**Point defects in crystals that contain hafnium, calculated outward shift of the neighbours and gap between filled and empty levels**

Listed: outward shift of the neighbours and gap between filled and empty levels of 11 point defects in crystals that contain hafnium. All values were calculated with r2SCAN+D3(BJ) in VASP 6.6.1.

\begin{tabular}{lrrrr}
\hline
crystal & crystal structure & defect & mean outward shift of neighbours (Å) & gap between filled and empty levels (eV) \\
\hline
HfSeS & P2\_1/m & Se vacancy, cell of 23 atoms & 0.34 & 0.00 \\
HfPtS4 & C2/m & Pt vacancy, cell of 35 atoms & 0.09 & 0.00 \\
Hf4TeSe7 & Pm & Hf vacancy (site 4 of 4), cell of 23 atoms & 0.05 & 0.00 \\
HfSnSe4 & P-3m1 & Se vacancy (next to 3 Sn), cell of 23 atoms & 0.03 & 0.44 \\
ZrHfS4 & P2/m & Zr-on-Hf antisite, cell of 24 atoms & 0.02 & 1.19 \\
HfSn2SeS5 & P3m1 & S vacancy (site 2 of 5), cell of 35 atoms & 0.01 & 0.89 \\
HfPtSnSe6 & P3m1 & Sn-on-Se antisite (site 5 of 6), cell of 36 atoms & 0.01 & 0.00 \\
ZrHf2Se2S4 & C2/m & Se-on-Hf antisite, cell of 27 atoms & 0.00 & 1.27 \\
Zr2HfS6 & P-3m1 & Hf-on-Zr antisite, cell of 36 atoms & -0.02 & 1.19 \\
HfSnSe3S & P3m1 & S-on-Hf antisite, cell of 24 atoms & -0.08 & 0.79 \\
HfSnS4 & P3m1 & Sn vacancy, cell of 23 atoms & -0.25 & 1.03 \\
\hline
\end{tabular}

The 3 crystals that contain zirconium have a mean gap between filled and empty levels of 1.22 eV, the others one of 0.39 eV. Where the outward shift of the neighbours is larger, the gap between filled and empty levels is mostly smaller. Against the tendency, the gap between filled and empty levels of the Zr-on-Hf antisite in ZrHfS4 is larger than that of the S-on-Hf antisite in HfSnSe3S (1.19 eV against 0.79 eV), although the Zr-on-Hf antisite in ZrHfS4 has the larger outward shift of the neighbours (0.02 Å against -0.08 Å). The tendency is also not followed by the Se-on-Hf antisite in ZrHf2Se2S4 when compared with the Sn vacancy in HfSnS4. Although a larger outward shift of the neighbours is recorded for the Se-on-Hf antisite in ZrHf2Se2S4 (0.00 Å, against -0.25 Å for the Sn vacancy in HfSnS4), its gap between filled and empty levels of 1.27 eV is larger than that of the Sn vacancy in HfSnS4, which is 1.03 eV.